Formation energy and mean nearest-neighbour distance of crystals of space group R-3m

We run LDA calculations in VASP on 8 crystals of space group R-3m and collect their formation energy and mean nearest-neighbour distance in the table below.

| crystal | formation energy (eV/atom) | mean nearest-neighbour distance (Å) |
|---|---|---|
| Zr2NiRuSi2 | -0.39 | 2.49 |
| MgHfAs2 | -0.79 | 2.69 |
| SrHfP2 | -1.27 | 2.71 |
| Ti2NiRuSi2 | -0.44 | 2.40 |
| CuPt | -0.07 | 2.61 |
| NaPF4 | -2.27 | 2.05 |
| Hf2NiRuSi2 | -0.41 | 2.48 |
| Sc4C3 | -0.34 | 2.16 |

CuPt has the highest formation energy in the table, -0.07 eV/atom, and NaPF4 has the lowest, -2.27 eV/atom. Mean nearest-neighbour distance goes up and down with no clear relation to formation energy in these crystals. Look at Ti2NiRuSi2 -0.44 eV/atom, Zr2NiRuSi2 -0.39 eV/atom, Hf2NiRuSi2 -0.41 eV/atom. Only one element changes, down a group, yet the formation energy doesn't keep going the same way. A calculation like this does not settle whether all these crystals can be made. Some of them exist only on paper.